For 15 crystals that contain tin, the maximum zone-centre phonon frequency without LO shift, bulk modulus and shear modulus were calculated with PBE using the unnamed code, and the results are gathered in the following table. It should be kept in mind that the mean atomic mass is determined by the formula and is not an outcome of the calculations.

\begin{tabular}{lrrrrr}
\hline
crystal & structure & max. phonon at Γ, no LO shift (cm⁻¹) & bulk modulus (GPa) & shear modulus (GPa) & mean atomic mass (u) \\
\hline
CoAuSn8 & C222 & 182.57 & 55 & 27 & 120.56 \\
InRuSn4 & I4/mcm & 157.01 & 65 & 21 & 115.12 \\
Ge11Sn & P3m1 & 271.56 & 56 & 40 & 76.47 \\
SnPbO3 & cubic perovskite & 630.48 & 146 & 80 & 74.78 \\
Hf3Sn3N8 & P-6 & 772.53 & 117 & 25 & 71.69 \\
ZrSn3S8 & R-3m & 316.38 & 36 & 23 & 58.65 \\
Cd2GeSnO6 & R3 & 667.93 & 150 & 75 & 51.22 \\
SnO2 & Pbcn & 686.54 & 168 & 78 & 50.24 \\
Zn2GeSnN4 & Pc & 685.72 & 146 & 78 & 47.27 \\
Ce2SiSnO8 & I-4m2 & 826.93 & 139 & 40 & 46.25 \\
HfAl2SnO6 & P4/mmm & 809.79 & 192 & 116 & 44.72 \\
Ge2Sn3O10 & Cmmm & 743.13 & 183 & 95 & 44.09 \\
Ge5SnN8 & Pm & 893.88 & 143 & 65 & 42.42 \\
Zn2GeSnO6 & R3 & 663.49 & 179 & 82 & 41.81 \\
Si14GeSn & P-42m & 482.29 & 82 & 57 & 36.53 \\
\hline
\end{tabular}

Looking across the table, the bulk modulus is mostly higher where the shear modulus is higher, even if this does not hold for every pair of crystals. Ge11Sn runs against this tendency: its shear modulus of 40 GPa is higher than that of Hf3Sn3N8 (25 GPa), yet its bulk modulus, 56 GPa, is lower than the 117 GPa found for Hf3Sn3N8. The highest bulk modulus in the table is found for HfAl2SnO6, namely 192 GPa, and the lowest for ZrSn3S8, namely 36 GPa.